We calculated the band gap, electron affinity and ionisation energy of 16 films with (11-20) faces with PBE, using GPAW 26.7.0, and collect the results in the table below. The crystal structures used in these calculations had been relaxed beforehand with PBEsol.

```
crystal           crystal structure                    film  band gap (eV)  electron affinity (eV)  ionisation energy (eV)
Li2BrCl(11-20)                 P3m1                   4.0 Å           5.54                    1.92                   7.455
RbTiPBr2(11-20)               P-6m2                   4.2 Å           0.58                    2.68                   3.257
LiAgCl2(11-20)                 R-3m                   7.4 Å           2.59                    3.24                   5.830
Zn2SeS(11-20)                   R3m                   5.8 Å           2.22                    3.59                   5.807
BeCdSeS(11-20)                  R3m                   5.8 Å           2.30                    3.70                   5.998
GaTlAsP(11-20)                 P3m1                   4.1 Å           1.68                    3.74                   5.416
GaP(11-20)                 wurtzite                   9.6 Å           1.64                    3.78                   5.420
GaInSb2(11-20)                    –  9 Å, Sb at the surface           0.95                    3.80                   4.757
Cd2AsI(11-20)                   R3m                   9.0 Å           1.23                    3.91                   5.138
Ge2TeS(11-20)                   R3m                   4.0 Å           0.96                    3.93                   4.891
MnHgTe2(11-20)                  R3m                   4.5 Å           0.28                    4.08                   4.361
In3Sb2P(11-20)                 P3m1                   6.7 Å           0.37                    4.30                   4.677
InAlN2(11-20)                  P3m1                   5.0 Å           0.73                    4.36                   5.093
CdHgSeS(11-20)                  R3m                   8.5 Å           1.08                    4.53                   5.612
Al2CO(11-20)                    R3m                   6.5 Å           0.37                    4.59                   4.958
AlGaInAs3(11-20)               P3m1                   6.2 Å           0.35                    4.66                   5.002
```

The electron affinity ranges from 1.92 eV for Li2BrCl(11-20) to 4.66 eV for AlGaInAs3(11-20). The band gap and the electron affinity are inversely correlated: where the band gap is larger, the electron affinity is usually smaller.

For GaP(11-20) and RbTiPBr2(11-20) the trend is reversed: GaP(11-20) has the larger band gap of the two (1.64 eV against 0.58 eV), while its electron affinity is larger (3.78 eV against 2.68 eV). The 3 crystals that contain aluminium have a mean electron affinity of 4.54 eV, compared with 3.63 eV for the remaining crystals.